Below are 9 films with (010) faces. For each, the table gives density of states near the Fermi level and work function, calculated with r2SCAN in VASP. All structures come from an earlier relaxation with LDA.

| crystal | crystal structure | film | DOS within 0.2 eV of the Fermi level (states/eV per atom) | work function (eV) |
|---|---|---|---|---|
| TiTaW2(010) | Cmm2 | 6.8 Å | 1.17 | 4.858 |
| NbW(010) | Cmmm | 4.5 Å | 1.09 | 4.615 |
| TiMo(010) | Cmmm | 13.8 Å | 1.06 | 4.771 |
| Ti3AlCu2(010) | Pmmn | 4.2 Å | 0.98 | 3.832 |
| CoNiSi2(010) | Pmn2_1 | 5.1 Å | 0.85 | 5.013 |
| MnCoSi(010) | Pnma | 7.1 Å | 0.50 | 4.694 |
| AuSe(010) | C2/m | 5.6 Å | 0.47 | 4.922 |
| NiMo2B2(010) | Immm | 6.7 Å | 0.41 | 5.103 |
| TiO(010) | C2/m | 8.2 Å | 0.35 | 2.691 |

Knowing the work function of a crystal here does not help predict its density of states near the Fermi level. Compare CoNiSi2(010) with NiMo2B2(010). Their work function values, 5.013 eV and 5.103 eV, nearly match. Their density of states near the Fermi level values, 0.85 states/eV per atom and 0.41 states/eV per atom, clearly do not. Of all the crystals here, TiTaW2(010) has the highest density of states near the Fermi level. Its value is 1.17 states/eV per atom. The lowest density of states near the Fermi level is that of TiO(010), 0.35 states/eV per atom.